# Lattice parameter c, volume per atom, density and density of states near the Fermi level across crystals of space group Pmm2 that contain molybdenum

Here we report the lattice parameter c, volume per atom, density and density of states near the Fermi level for 8 crystals of space group Pmm2 that contain molybdenum, all calculated with vdW-DF-cx using SIESTA 5.4.2.

<table>
<tr><th>crystal</th><th>c (Å)</th><th>volume per atom (Å³)</th><th>density (g/cm³)</th><th>DOS within 0.2 eV of the Fermi level (states/eV per atom)</th></tr>
<tr><td>NbPtIrMo5</td><td>5.000</td><td>15.559</td><td>12.8</td><td>1.187</td></tr>
<tr><td>CrMoN2</td><td>4.777</td><td>9.017</td><td>8.1</td><td>0.622</td></tr>
<tr><td>Ti2VMoSi4</td><td>4.697</td><td>14.277</td><td>5.2</td><td>0.607</td></tr>
<tr><td>WMoN2</td><td>4.955</td><td>10.140</td><td>12.6</td><td>0.520</td></tr>
<tr><td>Ti2NbMoSi4</td><td>4.636</td><td>14.897</td><td>5.5</td><td>0.492</td></tr>
<tr><td>HfTi2MoSi4</td><td>4.901</td><td>15.451</td><td>6.5</td><td>0.482</td></tr>
<tr><td>Ti2TaMoSi4</td><td>4.870</td><td>14.951</td><td>6.7</td><td>0.436</td></tr>
<tr><td>TiMoN2</td><td>4.929</td><td>9.732</td><td>7.3</td><td>0.077</td></tr>
</table>

A larger lattice parameter c generally goes with a higher density in this table. HfTi2MoSi4 and CrMoN2 run against this tendency: HfTi2MoSi4 has the larger lattice parameter c (4.901 Å against 4.777 Å), yet its density is lower (6.5 g/cm³ against 8.1 g/cm³).

NbPtIrMo5 has the largest lattice parameter c in the table, at 5.000 Å, and Ti2NbMoSi4 has the smallest, at 4.636 Å. For the 4 crystals that contain silicon, the lattice parameter c averages 4.776 Å, compared with 4.915 Å for the rest. The lattice parameter c follows no steady trend as one element moves down its group: Ti2VMoSi4 4.697 Å, Ti2NbMoSi4 4.636 Å, Ti2TaMoSi4 4.870 Å.

Calculations of this kind cannot tell whether every crystal here can be made. Some of them exist only on paper.